Net spin moment per atom and mean nearest-neighbour distance of films that contain iron

The table lists net spin moment per atom and mean nearest-neighbour distance for 20 films that contain iron, all calculated at the PBE level with Quantum ESPRESSO.

```
crystal           crystal structure                     film  net moment per atom (μB)  mean nearest-neighbour distance (Å)
AlFeF5(100)                    Immm                    5.4 Å                     0.571                               1.8245
FeCoB(010)                     Ima2                    5.0 Å                     1.140                               1.9917
Rb2LiFeF6(11-20)              P-3m1                    9.1 Å                     0.500                               2.0986
Cs2TlFeF6(110)                Fm-3m                   13.3 Å                     0.500                               2.2386
FeCoSi2(100)                   P2_1                    4.4 Å                     0.500                               2.2880
Fe3Ni2(100)                    C2/m                    5.8 Å                     1.946                               2.3676
Fe3Co2Ni(110)                P4/mmm                    4.1 Å                     2.144                               2.3727
Ti2FeS4(001)                   C2/m                   15.8 Å                     0.350                               2.3758
Fe5Ni(100)                     Cmmm                    4.0 Å                     2.452                               2.4030
FeCo2Ge(110)                Heusler                    8.1 Å                     1.325                               2.4235
Ti2Fe3Co5(010)                    –  10 Å, Ti at the surface                     1.329                               2.4281
FeCo3(110)                   P4/mmm                    7.1 Å                     2.007                               2.4571
FeRu2Si(110)                Heusler                    4.2 Å                     0.883                               2.4844
FeCo2(0001)               CdI2 type                   18.5 Å                     2.003                               2.4918
GaFe3(111)               Cu3Au type                    6.3 Å                     1.873                               2.5322
FeMo2(001)                        –  13 Å, Mo at the surface                     0.744                               2.5852
FePd3(100)                     Pmmn                    8.9 Å                     1.036                               2.6619
Fe2CuAuP2(001)                    –    8 Å, P at the surface                     1.130                               2.6961
Fe2CuAuSb2(001)                   –   8 Å, Sb at the surface                     0.980                               2.7001
Fe2Ag3(001)                       –  10 Å, Fe at the surface                     1.242                               2.7805
```

The net spin moment per atom ranges from 0.350 μB for Ti2FeS4(001) to 2.452 μB for Fe5Ni(100). Within this set, the net spin moment per atom cannot be read off from the mean nearest-neighbour distance.

Compare Fe3Co2Ni(110) and Ti2FeS4(001). Their mean nearest-neighbour distances almost match (2.3727 Å, 2.3758 Å), while their net spin moments per atom differ clearly (2.144 μB, 0.350 μB). Averaged over the 3 crystals that contain nickel, the net spin moment per atom is 2.181 μB, against 1.065 μB for the rest.